## Films that contain zirconium: surface energy and mean nearest-neighbour distance

Here are 8 films that contain zirconium. The columns show surface energy and mean nearest-neighbour distance. These are calculated values. The method is PET-MAD-S 1.6, and the program is UPET.

```
crystal,crystal structure,film,surface energy (J/m²),mean nearest-neighbour distance (Å)
Zr2N2O(001),Pnma,16.8 Å,2.207,2.13
Zr2HfN3(100),C2/m,6.9 Å,1.446,2.22
ZrHfN(010),Cmmm,3.8 Å,2.208,2.22
Zr2HfCN2(010),Imm2,9.2 Å,1.579,2.22
ZrHf2C3(010),Immm,9.3 Å,1.816,2.27
ZrTiSi2Ge2(100),C2,6.5 Å,1.533,2.57
Zr2Au(100),I4/mmm,6.6 Å,1.977,2.84
ZrHf5(11-20),P-6m2,6.3 Å,2.076,3.05
```

There is no clear trend between the surface energy and the mean nearest-neighbour distance. High and low values are mixed.